What follows are 7 films that contain indium with their ionisation energy, minimum direct gap and electron affinity. Every value comes from our own PBE0 calculations in the unnamed code. Before these calculations, all structures had been relaxed with PBEsol.

```
crystal            crystal structure   film  ionisation energy (eV)  minimum direct gap (eV)  electron affinity (eV)
GaIn3N4(11-20)                   R3m  8.6 Å                     6.2                    2.055                    4.13
ScInN2(010)                       Cm  8.9 Å                     5.4                    2.934                    2.44
InAs(110)                zinc blende  6.5 Å                     5.6                    2.102                    4.04
AlIn4Sb2P3(11-20)                R3m  8.6 Å                     5.7                    2.334                    3.41
Sc2AlInN4(11-20)                R-3m  7.9 Å                     4.7                    2.317                    2.39
MgGaInO4(11-20)                  R3m  8.4 Å                     7.3                    4.096                    3.23
Sc3InN4(11-20)                  R-3m  8.0 Å                     4.5                    2.184                    2.40
```

If you sort by electron affinity, you will see the ionisation energy climb along with it for most of the crystals, though not for every one. For InAs(110) and MgGaInO4(11-20) the rule breaks down. The electron affinity is 4.04 eV for InAs(110) and 3.23 eV for MgGaInO4(11-20), while the ionisation energy is 5.6 eV for InAs(110) and 7.3 eV for MgGaInO4(11-20), so the ionisation energy of InAs(110) is lower. No crystal in the table has an electron affinity above that of GaIn3N4(11-20) (4.13 eV) or below that of Sc2AlInN4(11-20) (2.39 eV). Averaged over the 3 crystals that contain scandium, the electron affinity is 2.41 eV, compared with 3.70 eV for the remaining ones.